Computed minimum direct gap and ionisation energy of selected films that contain carbon

The data set contains 6 films that contain carbon. For each, the minimum direct gap and ionisation energy were calculated with PBEsol, using VASP.

| crystal | crystal structure | film | minimum direct gap (eV) | ionisation energy (eV) |
|---|---|---|---|---|
| RbC2N3(010) | Pbcm | 9.8 Å | 4.41 | 6.20 |
| VGaC2(11-20) | R3m | 6.6 Å | 0.67 | 4.39 |
| LaCO(010) | C2/m | 7.9 Å | 2.85 | 4.55 |
| Ga2CS(11-20) | R3m | 7.0 Å | 1.18 | 5.22 |
| GeSnPbC(11-20) | P3m1 | 4.0 Å | 0.49 | 4.49 |
| HfC(110) | zinc blende | 7.1 Å | 0.35 | 3.38 |

Within the table, the ionisation energy is highest for RbC2N3(010), at 6.20 eV, and lowest for HfC(110), at 3.38 eV. A higher ionisation energy goes, for most of the crystals, with a larger minimum direct gap. One case that departs from this is Ga2CS(11-20), whose ionisation energy of 5.22 eV exceeds the 4.55 eV of LaCO(010), while its minimum direct gap of 1.18 eV is smaller than the 2.85 eV of LaCO(010). A similar ionisation energy does not imply a similar minimum direct gap: LaCO(010) (4.55 eV, 2.85 eV) and GeSnPbC(11-20) (4.49 eV, 0.49 eV) are an example.